**Films that contain bismuth: surface energy, work function, density of states near the Fermi level and mean nearest-neighbour distance**

This table collects calculated surface energy, work function, density of states near the Fermi level and mean nearest-neighbour distance for 9 films that contain bismuth, obtained with r2SCAN in the unnamed code.

| crystal | crystal structure | film | surface energy (J/m²) | work function (eV) | DOS within 0.2 eV of the Fermi level (states/eV per atom) | mean nearest-neighbour distance (Å) |
|---|---|---|---|---|---|---|
| GaBi(110) | zinc blende | 6.7 Å | 0.4 | 4.3 | 0.08 | 2.7461 |
| CuBi(11-20) | NiAs type | 8.8 Å | 0.6 | 4.2 | 0.27 | 2.6314 |
| TiAlBi2O6(11-20) | R-3 | 8.3 Å | 0.8 | 4.2 | 0.17 | 1.9445 |
| YBi(110) | rock salt | 11.0 Å | 1.0 | 3.9 | 0.28 | 3.1111 |
| Zr6GeBi2(10-10) | P-62m | 19.8 Å | 1.3 | 3.7 | 0.62 | 2.8567 |
| Sr2SnBiP2(110) | P4mm | 9.4 Å | 0.4 | 3.7 | 0.34 | 2.6821 |
| PbBi(110) | P4/mmm | 5.0 Å | 0.2 | 3.6 | 0.44 | 3.2053 |
| La2BiTe(101) | I4_1/amd | 11.6 Å | 0.8 | 3.2 | 0.44 | 3.1761 |
| Y2BiO2(100) | I4/mmm | 9.7 Å | 1.0 | 2.9 | 0.18 | 2.3914 |

Crystals with a higher density of states near the Fermi level mostly have a larger mean nearest-neighbour distance as well. CuBi(11-20) goes against this tendency: its density of states near the Fermi level is higher than that of GaBi(110) (0.27 states/eV per atom against 0.08 states/eV per atom), yet its mean nearest-neighbour distance is smaller (2.6314 Å against 2.7461 Å). Zr6GeBi2(10-10) has the highest density of states near the Fermi level in the table, 0.62 states/eV per atom, and GaBi(110) has the lowest, 0.08 states/eV per atom.